This table lists the distance to the site's neighbours, change in volume per atom and maximum gap near the Fermi level of 7 sulfur-doped crystals. We calculate all values with PBEsol in VASP.

```json
[
  {"crystal": "Mg2PCl", "crystal structure": "P-6m2", "defect": "S-doped, cell of 32 atoms", "mean distance to neighbours (Å)": 2.47, "change in volume (%)": -0.012, "max. gap near the Fermi level (eV)": 1.3},
  {"crystal": "K3Ag3As2", "crystal structure": "R-3m", "defect": "S-doped, cell of 32 atoms", "mean distance to neighbours (Å)": 2.46, "change in volume (%)": -0.888, "max. gap near the Fermi level (eV)": 1.1},
  {"crystal": "AlGa2AsP2", "crystal structure": "P3m1", "defect": "S-doped, cell of 24 atoms", "mean distance to neighbours (Å)": 2.46, "change in volume (%)": 0.720, "max. gap near the Fermi level (eV)": 0.9},
  {"crystal": "Al4AsP3", "crystal structure": "R3m", "defect": "S-doped, cell of 32 atoms", "mean distance to neighbours (Å)": 2.44, "change in volume (%)": -1.246, "max. gap near the Fermi level (eV)": 1.3},
  {"crystal": "Al5GaP3N3", "crystal structure": "Cm", "defect": "S-doped, cell of 36 atoms", "mean distance to neighbours (Å)": 2.38, "change in volume (%)": 4.353, "max. gap near the Fermi level (eV)": 0.3},
  {"crystal": "ScAl5N6", "crystal structure": "C2/m", "defect": "S-doped, cell of 36 atoms", "mean distance to neighbours (Å)": 2.27, "change in volume (%)": 4.117, "max. gap near the Fermi level (eV)": 2.6},
  {"crystal": "Si3N4", "crystal structure": "I-43d", "defect": "S-doped, cell of 28 atoms", "mean distance to neighbours (Å)": 2.12, "change in volume (%)": 4.516, "max. gap near the Fermi level (eV)": 2.9}
]
```

S-doped Mg2PCl has the largest distance to the site's neighbours in the table, at 2.47 Å, and S-doped Si3N4 has the smallest, at 2.12 Å. A larger change in volume per atom generally goes with a smaller distance to the site's neighbours in this table.

S-doped Mg2PCl and S-doped Al4AsP3 run against this tendency: S-doped Mg2PCl has the larger change in volume per atom (−0.012 % against −1.246 %), yet its distance to the site's neighbours is larger (2.47 Å against 2.44 Å). The mean distance to the site's neighbours is 2.26 Å among the 3 crystals that contain nitrogen and 2.46 Å among the others.